### Volume per atom and formation energy in a set of crystals that contain tellurium

For 11 crystals that contain tellurium, the volume per atom and formation energy were calculated with SevenNet-l3i5+D3(BJ) using SevenNet. The results are collected in the following table. No calculation is involved in the mean atomic mass, which is fixed by the chemical formula.

| crystal | volume per atom (Å³) | mean atomic mass (u) | formation energy (eV/atom) |
|---|---|---|---|
| KPTeH2O3 (Cm) | 16.2 | 30.96 | -1.3886 |
| Ga4TeSeS2 (P3m1) | 24.8 | 68.70 | -0.5330 |
| MgZn3Te4 (Cm) | 29.6 | 91.36 | -0.4858 |
| In6Te2Se3S (Cm) | 26.9 | 101.09 | -0.4268 |
| Sb2TeSe2 (R-3m) | 27.6 | 105.81 | -0.2107 |
| Sb6Te6Se2S (Cm) | 28.9 | 112.41 | -0.1804 |
| BiSb3Te4S2 (Cm) | 28.9 | 114.88 | -0.2584 |
| BiSb3Te4SeS (Cm) | 29.5 | 119.57 | -0.2426 |
| CdTe (zinc blende) | 34.7 | 120.00 | -0.3656 |
| ZnPb3Te4 (P-43m) | 41.8 | 149.67 | -0.1590 |
| Bi8Te9 (R-3m) | 33.7 | 165.90 | -0.2228 |

The crystals ZnPb3Te4 and KPTeH2O3 mark the two ends of the range in formation energy, with -0.1590 eV/atom and -1.3886 eV/atom, respectively. In general, the mean atomic mass is higher where the formation energy is higher.

The trend does not hold for all pairs. The formation energy of Sb2TeSe2 is higher than that of CdTe (-0.2107 eV/atom against -0.3656 eV/atom), but its mean atomic mass is lower (105.81 u against 120.00 u). Sb6Te6Se2S and BiSb3Te4SeS also depart from the tendency. The formation energy of Sb6Te6Se2S is higher (-0.1804 eV/atom compared with -0.2426 eV/atom), but its mean atomic mass is lower, at 112.41 u against 119.57 u for BiSb3Te4SeS.